The following table contains calculated values of the formation energy, density of states near the Fermi level and mean nearest-neighbour distance for 10 crystals of space group Pmm2. The calculations were performed in SIESTA with revPBE. Unlike the other columns, the mean atomic mass derives from the chemical formula alone.

| crystal | formation energy (eV/atom) | DOS within 0.2 eV of the Fermi level (states/eV per atom) | mean nearest-neighbour distance (Å) | mean atomic mass (u) |
|---|---|---|---|---|
| Ti2W2Si3Ge | -0.217 | 0.420 | 2.632 | 77.5 |
| KInTeS | -0.781 | 0.070 | 2.786 | 78.4 |
| Ni3Cu2AgBi2 | 0.269 | 0.665 | 2.645 | 103.6 |
| Ni3Cu2AgGe2 | 0.006 | 0.707 | 2.564 | 69.5 |
| TaWSiN | -0.185 | 0.390 | 2.315 | 101.7 |
| Ni3Cu2AgSn2 | 0.037 | 0.626 | 2.654 | 81.1 |
| WMoSiN | -0.103 | 0.436 | 2.285 | 80.5 |
| In2Ni3Cu2Ag | 0.051 | 0.633 | 2.630 | 80.1 |
| GaCuAg5Sn | 0.017 | 0.277 | 2.880 | 98.9 |
| TaNbN2 | -1.214 | 0.055 | 2.235 | 75.5 |

The formation energy ranges from -1.214 eV/atom for TaNbN2 to 0.269 eV/atom for Ni3Cu2AgBi2. As a rule, though not without exceptions, the crystals with the higher density of states near the Fermi level are also those with the higher formation energy. The tendency is not followed by Ti2W2Si3Ge and GaCuAg5Sn. Here Ti2W2Si3Ge has the higher density of states near the Fermi level, 0.420 states/eV per atom compared with 0.277 states/eV per atom, while its formation energy of -0.217 eV/atom is lower than the value of 0.017 eV/atom for GaCuAg5Sn. A further exception concerns Ni3Cu2AgGe2 and Ni3Cu2AgSn2: Ni3Cu2AgGe2 has the higher density of states near the Fermi level (0.707 states/eV per atom against 0.626 states/eV per atom), yet its formation energy (0.006 eV/atom) is lower than that of Ni3Cu2AgSn2 (0.037 eV/atom). A mean formation energy of 0.076 eV/atom is obtained for the 5 crystals that contain copper, against -0.500 eV/atom for all others.